VASP 6.6.1 calculations with PBE gave the Debye temperature and Young's modulus of the 11 crystals of space group I-4m2 that contain oxygen in the table.

| crystal | elastic Debye temperature (K) | Young's modulus (GPa) |
|---|---|---|
| ZrHfO4 | 366 | 124 |
| ScTaO4 | 430 | 150 |
| LaTaGe2O8 | 448 | 167 |
| GeSnO4 | 469 | 159 |
| Y2AsPO8 | 501 | 144 |
| LaNbSi2O8 | 525 | 165 |
| Zr2TiSiO8 | 583 | 190 |
| HfSi2SnO8 | 590 | 244 |
| LuNbSi2O8 | 611 | 244 |
| YNbSi2O8 | 663 | 233 |
| ScNbSi2O8 | 740 | 260 |

Crystals with a higher Young's modulus tend to have a higher Debye temperature. An exception: LaTaGe2O8 has a higher Young's modulus than Y2AsPO8 (167 GPa against 144 GPa), yet its Debye temperature is lower (448 K against 501 K). If the table is split, the 6 crystals that contain silicon come to a mean Young's modulus of 223 GPa, the rest to 149 GPa.